I ran 11 crystals of four elements through VASP 6.6.1 at the r2SCAN level. The table gives their band gap and effective hole mass.

| crystal | structure | band gap (eV) | hole mass (mₑ) |
|---|---|---|---|
| SrGeH2O4 | I-42d | 4.899 | 3.0 |
| LaLuMgO4 | I4mm | 3.377 | 2.1 |
| Zr2Si2SO7 | Cm | 3.272 | 1.6 |
| Ti4Pb2O9F2 | C2/m | 2.722 | 2.1 |
| Sc2PbB2S7 | R32 | 2.525 | 1.4 |
| Ag4WMoO8 | F-43m | 2.204 | 2.4 |
| AlGaInP3 | Cm | 1.831 | 0.3 |
| Sc2GaInSe6 | R3 | 1.317 | 1.3 |
| AlAu2BiO4 | P-3m1 | 0.543 | 0.5 |
| V4Fe4Bi3As | P-43m | 0.523 | 1.1 |
| Ge3Sb2Te3S3 | Cm | 0.437 | 0.2 |

Crystals with a larger band gap mostly have a larger effective hole mass as well. It's a tendency, not a rule. The trend breaks for Zr2Si2SO7 and Ag4WMoO8. Their band gaps are 3.272 eV and 2.204 eV, their effective hole masses 1.6 mₑ and 2.4 mₑ. So Zr2Si2SO7 has the larger band gap but a smaller effective hole mass.

Likewise for AlGaInP3 and V4Fe4Bi3As. For AlGaInP3 the band gap is 1.831 eV, for V4Fe4Bi3As it is 0.523 eV. So AlGaInP3 has the larger band gap. But the effective hole mass of AlGaInP3 (0.3 mₑ) is smaller than that of V4Fe4Bi3As (1.1 mₑ). For effective hole mass, SrGeH2O4 is at the top with 3.0 mₑ. Ge3Sb2Te3S3 is at the bottom with 0.2 mₑ.